We calculated the mean nearest-neighbour distance and density of 10 crystals of space group Im-3m with r2SCAN+rVV10, using VASP, and collected the results in the table. The mean atomic mass is not a calculated result. It follows directly from the formula.

| crystal | mean nearest-neighbour distance (Å) | density (g/cm³) | mean atomic mass (u) |
|---|---|---|---|
| NiHg4 | 2.6243 | 12.8 | 172.21 |
| AlGa3Ir4 | 2.6091 | 15.3 | 125.63 |
| Al3GaIr4 | 2.5954 | 14.2 | 114.94 |
| In4Ni3Ag | 2.7560 | 9.6 | 92.90 |
| MoBr6 | 2.4594 | 3.4 | 82.20 |
| WCl6 | 2.2891 | 2.8 | 56.65 |
| MoCl6 | 2.2907 | 2.2 | 44.09 |
| SCl6 | 2.1574 | 2.3 | 34.97 |
| MoF6 | 1.8347 | 2.8 | 29.99 |
| MoH6 | 0.9982 | 3.6 | 14.57 |

The density ranges from 2.2 g/cm³ for MoCl6 up to 15.3 g/cm³ for AlGa3Ir4. In most cases a crystal with a higher mean atomic mass than another also has a higher density.

An exception is MoCl6: its mean atomic mass is higher than that of MoH6 (44.09 u against 14.57 u), yet its density is lower (2.2 g/cm³ against 3.6 g/cm³). MoCl6 has heavier atoms, yet it is less dense than MoH6. The reason is that its atoms take up more room, 33.9 Å³ against 6.7 Å³ per atom, and density is mean atomic mass over volume per atom. Take the 4 crystals that contain molybdenum. Their mean density is 3.0 g/cm³, against 9.5 g/cm³ for the others.